The table lists 10 crystals of space group I4/mmm with their c-axis product of resistivity and mean free path and mean nearest-neighbour distance. Every value comes from my PBE calculations in VASP.

| crystal | c-axis product of resistivity and mean free path (×10⁻¹⁶ Ω m²) | mean nearest-neighbour distance (Å) |
|---|---|---|
| BaAl4 | 62.1 | 2.87 |
| Zr2Cd | 17.4 | 3.09 |
| YAu2 | 13.6 | 3.00 |
| CaCo2P2 | 11.6 | 2.39 |
| CaPd2Ge2 | 11.6 | 2.69 |
| YCo2Si2 | 11.0 | 2.42 |
| Cu2Pt | 10.7 | 2.56 |
| TaMo2 | 10.2 | 2.76 |
| YAg2P2 | 8.1 | 2.63 |
| In | 7.9 | 3.36 |

As far as I can tell, knowing the c-axis product of resistivity and mean free path of a crystal in this set tells you little about its mean nearest-neighbour distance. In comes out on top in mean nearest-neighbour distance at 3.36 Å, while CaCo2P2 sits at the bottom with 2.39 Å.